The table lists the calculated substitution energy and distance to the site's neighbours of 7 point defects in crystals that contain oxygen, obtained at the PET-OMAD-S level with UPET.

```
crystal       crystal structure                                                               defect  substitution energy (eV)  mean distance to neighbours (Å)
MgZn5O6                      R3                                           Li-doped, cell of 48 atoms                    -0.154                            1.965
LiInO                      Cmmm  Pb-doped, −0.8% biaxial strain in the (110) plane, cell of 24 atoms                     0.425                            2.296
Ta2O5                      Cmmm                                           Nb-doped, cell of 28 atoms                     0.739                            1.995
La2Zn2SbAsO2               P4mm                                           In-doped, cell of 32 atoms                     0.788                            2.967
TiO2                   P4_2/mnm                                           Nb-doped, cell of 24 atoms                     1.334                            1.984
NbBr2O                        –                                    In-doped, sheet, cell of 32 atoms                     2.380                            2.085
AlCoO3                      R-3                                           Ga-doped, cell of 40 atoms                     2.952                            1.978
```

At one end of the range was Ga-doped AlCoO3, with a substitution energy of 2.952 eV. At the other was Li-doped MgZn5O6, with -0.154 eV. There was no obvious pattern connecting the distance to the site's neighbours to the substitution energy in this set. Nb-doped Ta2O5 and Ga-doped AlCoO3 matched closely in distance to the site's neighbours, with 1.995 Å and 1.978 Å, while their substitution energies of 0.739 eV and 2.952 eV were clearly apart. Each defect carried no charge, and its energy was counted relative to the pure elements with which atoms were exchanged.